Results: minimum direct gap, electron affinity and ionisation energy of films with (010) faces

Listed below are 17 films with (010) faces and their minimum direct gap, electron affinity and ionisation energy, each computed in SIESTA with WC. All structures were relaxed beforehand with PBE, and these geometries were kept for the present calculations.

| crystal | crystal structure | film | minimum direct gap (eV) | electron affinity (eV) | ionisation energy (eV) |
|---|---|---|---|---|---|
| SiGeO4(010) | Pc | 14.3 Å | 2.91 | 5.0 | 7.884 |
| ZrHfO4(010) | Cmmm | 13.8 Å | 3.40 | 3.9 | 7.279 |
| HfTiO4(010) | P2_1/m | 5.5 Å | 3.59 | 3.7 | 7.233 |
| ZrGeO4(010) | P2_1/m | 7.4 Å | 3.26 | 3.8 | 7.018 |
| Ge2N2O(010) | Cmc2_1 | 11.7 Å | 1.60 | 5.0 | 6.597 |
| Al2Ga2AsP3(010) | Cm | 3.9 Å | 2.11 | 3.7 | 5.654 |
| Mg2ZnCdO4(010) | Cm | 6.7 Å | 1.83 | 3.8 | 5.564 |
| AlGaInP3(010) | Cm | 4.0 Å | 2.08 | 3.5 | 5.564 |
| Ge2SnTe2S(010) | Cm | 4.2 Å | 1.15 | 3.8 | 4.833 |
| Si2Sn(010) | Imm2 | 6.2 Å, H-capped | 1.05 | 3.7 | 4.786 |
| SiGe5(010) | Imm2 | 6.1 Å, H-capped | 1.59 | 3.4 | 4.660 |
| YSc3Ga2In3N9(010) | – | 7 Å, Ga at the surface | 0.50 | 4.3 | 4.612 |
| K2SiPbTe4(010) | C2/m | 4.2 Å | 1.81 | 2.8 | 4.595 |
| Bi4PClO4(010) | C2/m | 7.8 Å | 1.06 | 3.5 | 4.481 |
| ZnBi(010) | Pbca | 8.1 Å | 0.56 | 4.0 | 4.298 |
| NaCuO2(010) | C2/m | 8.3 Å | 0.52 | 3.5 | 4.020 |
| BaAl2Si2(010) | Pnma | 4.3 Å | 0.49 | 2.8 | 3.277 |

The smallest minimum direct gap was calculated for BaAl2Si2(010), 0.49 eV, whereas HfTiO4(010) reaches the largest minimum direct gap in the set, 3.59 eV. When the crystals are compared in pairs, the one with the larger minimum direct gap usually also has the higher ionisation energy. A counterexample is K2SiPbTe4(010), whose minimum direct gap (1.81 eV) is larger than that of Ge2SnTe2S(010) (1.15 eV) but whose ionisation energy (4.595 eV) is lower than the value for Ge2SnTe2S(010) (4.833 eV).